For 10 crystals that contain germanium, the net spin moment per atom and formation energy given here were calculated with PBE+U, using VASP.

| crystal | net moment per atom (μB) | formation energy (eV/atom) |
|---|---|---|
| NaCoGe2O6 (C222) | 0.00 | −1.84 |
| ScVGe2O7 (Cmme) | 0.00 | −2.58 |
| TiFe4GeO8 (I-4m2) | 0.00 | −2.11 |
| Co2Ag2Ge2O7 (Ama2) | 0.00 | −1.43 |
| MnAg2GeO5 (P4/nmm) | 0.33 | −1.28 |
| EuNi2Ge4 (Fddd) | 1.01 | −0.24 |
| Mn3CrGeO7 (P6_3) | 1.42 | −2.07 |
| GdCoSi2Ge (Cmmm) | 1.44 | −0.57 |
| LiGd2SiGe2 (Pnnm) | 2.45 | −0.65 |
| Eu2Pd2Ge (Fdd2) | 2.82 | −0.73 |

As a rule, though with some exceptions, the crystals with the larger net spin moments per atom also have the higher formation energies. Eu2Pd2Ge goes against this trend. Its net spin moment per atom is larger than that of EuNi2Ge4, 2.82 μB against 1.01 μB. Yet its formation energy is lower, −0.73 eV/atom against −0.24 eV/atom. Mn3CrGeO7 and Co2Ag2Ge2O7 form a further exception. The net spin moment per atom of Mn3CrGeO7 is larger (1.42 μB versus 0.00 μB), while its formation energy (−2.07 eV/atom) is lower than that of Co2Ag2Ge2O7 (−1.43 eV/atom).